Mean nearest-neighbour distance and formation energy of crystals that contain carbon

Let's start with the table. It has 14 crystals that contain carbon, and the mean nearest-neighbour distance and formation energy for each come from calculations with PET-OMat-S in UPET.

| crystal | structure | mean nearest-neighbour distance (Å) | formation energy (eV/atom) |
|---|---|---|---|
| Si3C3N8 | Pm | 1.5552 | -0.03 |
| TiSiC2 | Pm | 1.9374 | -0.11 |
| Si2PbC3 | P6_3mc | 1.9386 | 0.54 |
| NbSiCN | R3m | 2.0632 | -0.20 |
| Ta4Nb2CN5 | Pm | 2.1015 | -1.02 |
| VC | WC type | 2.1042 | -0.23 |
| Ge3C | P-6m2 | 2.1262 | 0.56 |
| Ti2InCN2 | Cm | 2.1389 | -0.63 |
| Hf2Nb3CN4 | Cm | 2.1990 | -1.22 |
| Si3Ge2C | I-4m2 | 2.2039 | 0.27 |
| Mo3C | Pnma | 2.2095 | 0.01 |
| Cr2W4CN | P-3m1 | 2.2704 | 0.24 |
| W2SiC | R-3m | 2.2730 | 0.10 |
| Hf2SiC | Pmn2_1 | 2.3638 | -0.53 |

Among these crystals, Ge3C has the highest formation energy, 0.56 eV/atom, while Hf2Nb3CN4 has the lowest, -1.22 eV/atom. If you try to match formation energy against mean nearest-neighbour distance, nothing systematic comes out here. Whether all of these crystals can be made is a separate question that calculations of this kind do not answer, since some exist only on paper.